The following table gives the density, bulk modulus, Young's modulus and mean nearest-neighbour distance of 10 crystals of space group C2 that contain phosphorus, as calculated in tblite 0.8.0 with GFN1-xTB.

```json
[
  {"crystal": "B5As2P3", "density (g/cm³)": 4.0, "bulk modulus (GPa)": 158.16, "Young's modulus (GPa)": 310.70, "mean nearest-neighbour distance (Å)": 1.9926},
  {"crystal": "Al2AsP", "density (g/cm³)": 3.1, "bulk modulus (GPa)": 69.16, "Young's modulus (GPa)": 85.81, "mean nearest-neighbour distance (Å)": 2.3877},
  {"crystal": "Al5As2P3", "density (g/cm³)": 2.9, "bulk modulus (GPa)": 69.18, "Young's modulus (GPa)": 89.24, "mean nearest-neighbour distance (Å)": 2.3883},
  {"crystal": "Al4GaInAs2P4", "density (g/cm³)": 3.5, "bulk modulus (GPa)": 68.40, "Young's modulus (GPa)": 76.76, "mean nearest-neighbour distance (Å)": 2.4112},
  {"crystal": "Al2GaIn2P5", "density (g/cm³)": 3.6, "bulk modulus (GPa)": 70.81, "Young's modulus (GPa)": 85.00, "mean nearest-neighbour distance (Å)": 2.4175},
  {"crystal": "AlGa2As2P", "density (g/cm³)": 4.2, "bulk modulus (GPa)": 60.92, "Young's modulus (GPa)": 81.72, "mean nearest-neighbour distance (Å)": 2.4235},
  {"crystal": "Al2Ga4SbAs4P", "density (g/cm³)": 4.6, "bulk modulus (GPa)": 61.23, "Young's modulus (GPa)": 73.66, "mean nearest-neighbour distance (Å)": 2.4562},
  {"crystal": "AlGa3In6P10", "density (g/cm³)": 4.2, "bulk modulus (GPa)": 71.27, "Young's modulus (GPa)": 79.97, "mean nearest-neighbour distance (Å)": 2.4922},
  {"crystal": "In5As2P3", "density (g/cm³)": 5.0, "bulk modulus (GPa)": 61.24, "Young's modulus (GPa)": 55.90, "mean nearest-neighbour distance (Å)": 2.5902},
  {"crystal": "In6SbAsP4", "density (g/cm³)": 5.0, "bulk modulus (GPa)": 58.32, "Young's modulus (GPa)": 47.66, "mean nearest-neighbour distance (Å)": 2.6047}
]
```

- In most cases, a larger mean nearest-neighbour distance goes together with a lower Young's modulus.
- Comparing AlGa2As2P with Al4GaInAs2P4 shows an exception. The mean nearest-neighbour distance of AlGa2As2P is larger (2.4235 Å against 2.4112 Å), while its Young's modulus is higher (81.72 GPa against 76.76 GPa).
- The Young's modulus ranges from 47.66 GPa for In6SbAsP4 to 310.70 GPa for B5As2P3.